Listed here are 12 crystals of two elements together with their Fermi velocity and maximum atomic spin moment, each value having been calculated at the optB88-vdW level in SIESTA. The underlying structures are those obtained from an earlier relaxation with PBEsol.

| crystal | mean Fermi velocity (×10⁵ m/s) | max. spin moment of an atom (μB) |
|---|---|---|
| AlNi3 (Cu3Au type) | 2.42 | 0.2 |
| NbCo (WC type) | 3.22 | 0.5 |
| VPt3 (I4/mmm) | 3.20 | 0.6 |
| TaCo (WC type) | 2.82 | 0.7 |
| CoRu2 (fluorite) | 3.08 | 0.9 |
| Co3Ru (R-3m) | 3.04 | 1.6 |
| CoNi2 (fluorite) | 1.35 | 1.7 |
| CoAg2 (fluorite) | 1.74 | 1.7 |
| CoRh2 (fluorite) | 2.07 | 1.7 |
| CoPd (Pmmn) | 2.89 | 1.8 |
| FeNi (WC type) | 3.20 | 2.3 |
| AlFe3 (Fm-3m) | 2.48 | 2.3 |

In these data the Fermi velocity shows no consistent dependence on the maximum atomic spin moment.